This table contains 10 copper interstitials with their defect formation energy and maximum shift of a host atom, calculated with PBE in GPAW.

| crystal | crystal structure | defect | defect formation energy (eV) | max. shift of a host atom (Å) |
|---|---|---|---|---|
| Si2P2O | Cmc2_1 | Cu interstitial, cell of 31 atoms | 1.2 | 0.23 |
| CsCdF3 | cubic perovskite | Cu interstitial, cell of 41 atoms | 3.9 | 0.45 |
| SiGe | I-4m2 | Cu interstitial, cell of 31 atoms | 1.6 | 0.08 |
| Ga3Sb2As | P3m1 | Cu interstitial, cell of 25 atoms | 1.5 | 0.20 |
| SiC | Imm2 | Cu interstitial, cell of 31 atoms | 2.4 | 1.18 |
| Ba2SrO3 | P-3m1 | Cu interstitial, cell of 25 atoms | 3.7 | 0.64 |
| Al4As3P | Amm2 | Cu interstitial, cell of 33 atoms | 1.8 | 0.08 |
| PbS | rock salt | Cu interstitial, cell of 33 atoms | 1.2 | 0.31 |
| GaF3 | R-3c | Cu interstitial, cell of 33 atoms | 3.1 | 0.15 |
| Ge | P4_32_12 | Cu interstitial, cell of 25 atoms | 0.7 | 0.36 |

No clear dependence of maximum shift of a host atom on defect formation energy is apparent in these data. The defect energies assume neutral defects and exchange of atoms with the pure elements.